Calculated elastic constant C12 and elastic constant C11: crystals that contain indium

Here you find 8 crystals that contain indium. For each of them, the elastic constant C12 and elastic constant C11 were calculated with PBEsol in the unnamed plane-wave code, and the table shows the results.

```
crystal             C12 (GPa)  C11 (GPa)
Cs2ScInBr6 (Fm-3m)          7       41.8
CaInAsSe (R3m)             32       62.0
InCu3O2 (R-3m)             41       76.6
In2Se3 (P-3m1)             30       90.3
AlIn3As3N (P3m1)           51      103.0
MgInNi2 (Heusler)         113      139.8
InCu6Sn (P-6m2)           104      168.4
AlIn5N6 (P31m)            111      235.3
```

With 113 GPa, the elastic constant C12 of MgInNi2 is the highest in this table. The elastic constant C12 of Cs2ScInBr6, 7 GPa, is the lowest. If you compare the elastic constant C11 and the elastic constant C12 column, you will see that a higher elastic constant C11 mostly goes with a higher elastic constant C12. Not every pair fits. Take In2Se3 (elastic constant C11 90.3 GPa, elastic constant C12 30 GPa) and CaInAsSe (elastic constant C11 62.0 GPa, elastic constant C12 32 GPa): In2Se3 has the higher elastic constant C11, yet its elastic constant C12 is lower.

Whether all of these crystals can be made is not something these calculations can show. Some exist only as computed structures.